Crystals of space group R-3: computed minimum direct gaps

Below are the minimum direct gaps of 19 crystals of space group R-3. These were computed, not measured. We used HSE03 as run in VASP 6.6.1. A prior relaxation with PBEsol supplied the crystal structures. The mean atomic mass in the table followed directly from each formula.

| crystal | mean atomic mass (u) | minimum direct gap (eV) |
|---|---|---|
| SnPb6Te7 | 161.08 | 0.756 |
| SnPb6Se7 | 136.76 | 0.340 |
| SnPb6S7 | 113.31 | 0.368 |
| Ba2TaBiO6 | 76.06 | 3.398 |
| Ba2LaTaO6 | 69.05 | 5.064 |
| Ag6TeO6 | 66.99 | 1.636 |
| TaNbAg2O6 | 58.56 | 2.619 |
| La2TiZnO6 | 48.71 | 4.474 |
| La2ScAlO6 | 44.58 | 5.953 |
| Na2TaNbO6 | 41.58 | 3.458 |
| Li2TaNbO6 | 38.37 | 4.182 |
| Y2ScAlO6 | 34.57 | 5.875 |
| MgHfB2O6 | 32.04 | 6.688 |
| ScAlGa2O6 | 30.74 | 5.329 |
| ZnSiO3 | 28.29 | 5.810 |
| YAl3O6 | 26.58 | 6.481 |
| Al3GaO6 | 24.67 | 6.416 |
| MgTiO3 | 24.03 | 4.979 |
| MgTiB2O6 | 18.98 | 4.435 |

Of all the crystals, MgHfB2O6 reached the largest minimum direct gap: 6.688 eV. SnPb6Se7 had the smallest minimum direct gap: 0.340 eV. A larger minimum direct gap generally went with a lower mean atomic mass. This was a tendency, not a strict rule. An exception appeared with La2ScAlO6. Its minimum direct gap of 5.953 eV exceeded the 4.435 eV of MgTiB2O6. Its mean atomic mass of 44.58 u was nonetheless higher than that of MgTiB2O6, which was 18.98 u. Likewise, Ba2LaTaO6 did not follow the pattern when set against Na2TaNbO6. Its minimum direct gap was larger: 5.064 eV compared with 3.458 eV. Its mean atomic mass was nevertheless higher: 69.05 u compared with 41.58 u. Down one group, the minimum direct gap showed no steady trend: SnPb6S7 0.368 eV, SnPb6Se7 0.340 eV, SnPb6Te7 0.756 eV.